**Values of band gaps for crystals that contain titanium**

This table lists the band gaps of 11 crystals that contain titanium, calculated with PBEsol in PySCF. For the structures, we relied on a prior relaxation with PBE. The mean atomic mass isn't a calculated result. It follows directly from the formula.

```
crystal	structure	mean atomic mass (u)	band gap (eV)
TiFe	CsCl type	51.9	0.000
Ti3Pt3SiGe2	P3m1	100.2	0.919
YTiSi	P4/nmm	55.0	0.000
TiO2	P6_222	26.6	3.246
BaTiO3	P4mm	46.6	1.692
ZrTiN2	P-6m2	41.8	0.000
LuTiSi	P4/nmm	83.6	0.000
CaTiO3	P4mm	27.2	2.233
ZrTiO4	P-4m2	33.8	2.348
ZrTiGe2O6	P4mm	38.0	1.576
TiO2	P4_2/mnm	26.6	1.733
```

- The mean band gap is 2.138 eV across the 6 crystals that contain oxygen, compared with 0.184 eV across the others.
- Crystals with a larger band gap tend to have a lower mean atomic mass.
- Ti3Pt3SiGe2 doesn't follow this tendency: its band gap is larger than that of TiFe (0.919 eV against 0.000 eV), yet its mean atomic mass is higher (100.2 u against 51.9 u).
- A further case is ZrTiO4 compared with TiO2 (P4_2/mnm). With 2.348 eV against 1.733 eV, the band gap of ZrTiO4 is larger, yet its mean atomic mass is higher: 33.8 u for ZrTiO4 and 26.6 u for TiO2 (P4_2/mnm).

Keep in mind that PBEsol usually gives band gaps below the measured ones.